# Calculated isotopically pure lattice thermal conductivity at 300 K and mean nearest-neighbour distance of crystals of two elements

Below are 9 crystals of two elements. For each one, UPET calculations at the PET-MAD-S 1.6+D3(BJ) level give the isotopically pure lattice thermal conductivity at 300 K and mean nearest-neighbour distance shown.

```json
[
  {"crystal": "SrCl2", "structure": "fluorite", "lattice thermal conductivity at 300 K, single isotopes (W/(m K))": 3, "mean nearest-neighbour distance (Å)": 3.0099},
  {"crystal": "BaF2", "structure": "fluorite", "lattice thermal conductivity at 300 K, single isotopes (W/(m K))": 9, "mean nearest-neighbour distance (Å)": 2.6724},
  {"crystal": "SnS2", "structure": "CdI2 type", "lattice thermal conductivity at 300 K, single isotopes (W/(m K))": 10, "mean nearest-neighbour distance (Å)": 2.5704},
  {"crystal": "Li2Te", "structure": "antifluorite", "lattice thermal conductivity at 300 K, single isotopes (W/(m K))": 12, "mean nearest-neighbour distance (Å)": 2.7803},
  {"crystal": "MgTe", "structure": "wurtzite", "lattice thermal conductivity at 300 K, single isotopes (W/(m K))": 13, "mean nearest-neighbour distance (Å)": 2.7819},
  {"crystal": "HfO2", "structure": "rutile", "lattice thermal conductivity at 300 K, single isotopes (W/(m K))": 25, "mean nearest-neighbour distance (Å)": 2.0778},
  {"crystal": "Al2O3", "structure": "R-3c", "lattice thermal conductivity at 300 K, single isotopes (W/(m K))": 35, "mean nearest-neighbour distance (Å)": 1.8517},
  {"crystal": "BeSe", "structure": "P-3m1", "lattice thermal conductivity at 300 K, single isotopes (W/(m K))": 44, "mean nearest-neighbour distance (Å)": 2.2177},
  {"crystal": "SiC", "structure": "wurtzite", "lattice thermal conductivity at 300 K, single isotopes (W/(m K))": 549, "mean nearest-neighbour distance (Å)": 1.8783}
]
```

SrCl2 has the largest mean nearest-neighbour distance in the table, 3.0099 Å, and Al2O3 has the smallest, 1.8517 Å. Sort the table by mean nearest-neighbour distance, and the isotopically pure lattice thermal conductivity at 300 K mostly decreases along it. The tendency breaks for MgTe and BaF2. With 2.7819 Å against 2.6724 Å, the mean nearest-neighbour distance of MgTe is larger, yet its isotopically pure lattice thermal conductivity at 300 K (13 W/(m K)) is higher than that of BaF2 (9 W/(m K)). Al2O3 and SiC have nearly the same mean nearest-neighbour distance (1.8517 Å and 1.8783 Å) but clearly different isotopically pure lattice thermal conductivities at 300 K: 35 W/(m K) and 549 W/(m K).